Each row of the table is one of 11 crystals of three elements. The density and band gap are given for each. The calculations used rVV10 and were run in VASP 6.6.1.

\begin{tabular}{lrr}
\hline
crystal & density (g/cm³) & band gap (eV) \\
\hline
ZrPtS4 (C2/m) & 5.358 & 0.38 \\
W2Te3Se (P-3m1) & 9.032 & 0.46 \\
Si2CO6 (C2) & 2.906 & 5.90 \\
PbTiO3 (cubic perovskite) & 8.000 & 1.61 \\
Ti3MoSe8 (P-6m2) & 5.360 & 0.00 \\
AlB5Sb6 (P-62m) & 4.377 & 0.00 \\
ScBN2 (C2/m) & 3.655 & 0.00 \\
GaAgO2 (R-3m) & 7.332 & 0.00 \\
HfSn3S8 (P-3m1) & 4.665 & 0.43 \\
ZrMoS4 (P-6m2) & 4.239 & 0.00 \\
Mo2TeS3 (P3m1) & 5.667 & 0.17 \\
\hline
\end{tabular}

Now compare density and band gap. In this table there is no clear relation between them.